Volume per atom, bulk modulus and Grüneisen parameter for a set of crystals that contain silicon

The table lists the volume per atom, bulk modulus and Grüneisen parameter of 9 crystals that contain silicon, calculated with PET-OMAD-S in UPET 0.3.1.

```
crystal                volume per atom (Å³)  bulk modulus (GPa)  Grüneisen parameter at 300 K
Si2P2O (Cmc2_1)                        18.2                  32                        -0.074
Ba3Al3SiGe2H3 (R3)                     20.6                  48                         1.298
SiSn (zinc blende)                     26.9                  56                         0.623
LiAlSi (half-Heusler)                  17.1                  67                         1.059
MgSiSe3 (R-3)                          20.9                  67                         1.402
CaCu2Si2 (Fmmm)                        15.7                  96                         1.621
HfFeSi (Pnma)                          14.1                 179                         1.578
TiSiC2 (P3m1)                          11.6                 180                         0.552
PdPtSi (half-Heusler)                  15.1                 196                         2.118
```

With 196 GPa, PdPtSi has the highest bulk modulus of all entries, whereas the bulk modulus of Si2P2O, 32 GPa, is the lowest. Volume per atom and bulk modulus are negatively correlated in this set: crystals whose volume per atom is larger mostly have a lower bulk modulus. SiSn and Si2P2O run counter to this tendency. With 26.9 Å³, SiSn has a larger volume per atom than Si2P2O with 18.2 Å³, but a higher bulk modulus: 56 GPa compared with 32 GPa.